Computed longitudinal speed of sound and band gap across crystals that contain sodium

Calculations with PBE in VASP 6.6.1 gave the longitudinal speed of sound and band gap of 11 crystals that contain sodium, which are listed here.

```
crystal                    longitudinal speed of sound (km/s)  band gap (eV)
Na3LiBr4 (Pm-3m)                                        3.421          4.190
KNaSb2O6 (R3)                                           4.311          2.585
NaAgCl2 (R-3m)                                          3.318          2.484
Na6SbPS8 (P-4)                                          3.839          1.792
NaLiSiH6 (F-43m)                                        6.898          1.545
NaSbO2 (C2/c)                                           3.422          1.484
K2NaAlAsP (Ima2)                                        4.238          1.238
NaLi2Ga3Se3S3 (P31m)                                    4.209          0.890
NaLiCu2O4 (P-1)                                         5.246          0.367
NaSbO3 (cubic perovskite)                               7.410          0.000
NaLiHg (P-6m2)                                          2.338          0.000
```

The band gap and the longitudinal speed of sound show no clear relation in this table.